The table lists the transverse speed of sound, mean nearest-neighbour distance and longitudinal speed of sound of 11 crystals of space group Pmn2_1, calculated with PET-OMat-S in UPET 0.3.1.

```
crystal     transverse speed of sound (km/s)  mean nearest-neighbour distance (Å)  longitudinal speed of sound (km/s)
TiNbO4                                  4.38                                 1.99                                 8.2
FeCoB2                                  4.41                                 1.96                                 8.0
TaVCN                                   4.28                                 2.15                                 7.3
ZrRuSi2                                 2.94                                 2.55                                 6.1
NiPdB2                                  2.57                                 1.97                                 5.7
Ni2SiGe                                 2.85                                 2.33                                 5.6
ZrTaIr2Si2                              2.79                                 2.53                                 5.3
ZrIrSi2                                 2.47                                 2.57                                 5.2
PdPtSi2                                 2.58                                 2.44                                 5.0
NiPdGe2                                 2.26                                 2.44                                 4.6
InNiPdSb                                1.82                                 2.62                                 3.8
```

Where the longitudinal speed of sound is higher, the mean nearest-neighbour distance is mostly smaller. ZrRuSi2 departs from this tendency: its longitudinal speed of sound is higher than that of PdPtSi2 (6.1 km/s against 5.0 km/s), yet its mean nearest-neighbour distance is larger (2.55 Å against 2.44 Å).